# A table of maximum atomic spin moment, volume per atom, degree of spin polarisation near the Fermi level and density of states near the Fermi level for crystals of space group R-3m

The table lists the maximum atomic spin moment, volume per atom, degree of spin polarisation near the Fermi level and density of states near the Fermi level of 7 crystals of space group R-3m, calculated with LDA in VASP 6.6.1.

| crystal | max. spin moment of an atom (μB) | volume per atom (Å³) | degree of spin polarisation (%) | DOS within 0.2 eV of the Fermi level (states/eV per atom) |
|---|---|---|---|---|
| Fe3Rh | 2.41 | 11.65 | 3.89 | 1.09 |
| NbCrN2 | 1.70 | 9.19 | 9.79 | 0.50 |
| Fe3Pt | 2.57 | 12.21 | 33.50 | 0.93 |
| Fe3Pd | 2.56 | 11.96 | 40.00 | 0.97 |
| ZrCrN2 | 2.00 | 9.82 | 66.78 | 0.25 |
| Er2Al3Cu | 2.40 | 17.93 | 86.67 | 3.93 |
| NaSmS2 | 5.16 | 22.04 | 100.00 | 2.27 |

The lowest density of states near the Fermi level, 0.25 states/eV per atom, belongs to ZrCrN2, and the highest, 3.93 states/eV per atom, to Er2Al3Cu. Ordered by density of states near the Fermi level, the crystals fall roughly into the same order of volume per atom. The trend does not hold for Fe3Rh relative to Fe3Pt. The density of states near the Fermi level is higher for Fe3Rh (1.09 states/eV per atom) than for Fe3Pt (0.93 states/eV per atom), while the volume per atom is smaller for Fe3Rh (11.65 Å³) than for Fe3Pt (12.21 Å³).